Here we look at 6 crystals of space group F222. Their lattice parameter c and lattice parameter b, given in the table, come from calculations with AM05 carried out in SIESTA 5.4.2.

| crystal | c (Å) | b (Å) |
|---|---|---|
| TiVSi2Ge2 | 8.5603 | 8.2155 |
| Cd2AuPtPb2 | 9.9655 | 9.7144 |
| TiTaSi2Ge2 | 8.7322 | 8.3775 |
| TiNbSi2Ge2 | 8.7403 | 8.3928 |
| Cd2NiAuPb2 | 9.7677 | 9.7133 |
| Cd2AgAuPb2 | 10.1249 | 9.8661 |

Of all the crystals in the table, Cd2AgAuPb2 has the largest lattice parameter c, 10.1249 Å, and TiVSi2Ge2 the smallest, 8.5603 Å. Here the lattice parameter b and the lattice parameter c put the crystals in one and the same order, without exception.

We should add that calculations like these do not establish that all of the crystals can be made. Some of them exist only on paper.